# Defect formation energy and density of states near the Fermi level, calculated for tungsten vacancies

Listed below are defect formation energy and density of states near the Fermi level of 8 tungsten vacancies. All values were calculated with r2SCAN using VASP 6.6.1.

| crystal | crystal structure | defect | defect formation energy (eV) | DOS within 0.4 eV of the Fermi level (states/eV per atom) |
|---|---|---|---|---|
| WMoSi4 | P2_1/m | W vacancy, cell of 23 atoms | 3.5 | 0.089 |
| WMo2C3 | P-6m2 | W vacancy, cell of 23 atoms | 6.0 | 0.274 |
| TaWSi4 | C2/m | W vacancy, cell of 35 atoms | 4.1 | 0.281 |
| TiW2B6 | R-3m | W vacancy, cell of 35 atoms | −0.9 | 0.330 |
| TaWC | P3m1 | W vacancy, cell of 26 atoms | 3.0 | 0.343 |
| W | bcc | W vacancy, cell of 31 atoms | 3.7 | 0.430 |
| NbW3 | Cmmm | W vacancy (8-fold site), cell of 35 atoms | 4.2 | 0.552 |
| Ta2W | P4/mmm | W vacancy, cell of 23 atoms | 3.2 | 0.927 |

At the ends of the defect formation energy range stand the W vacancy in TiW2B6, with −0.9 eV, and the W vacancy in WMo2C3, with 6.0 eV. Knowing the defect formation energy of a crystal here says little about its density of states near the Fermi level. The defects are neutral, and their energies are for atoms exchanged with the pure elements.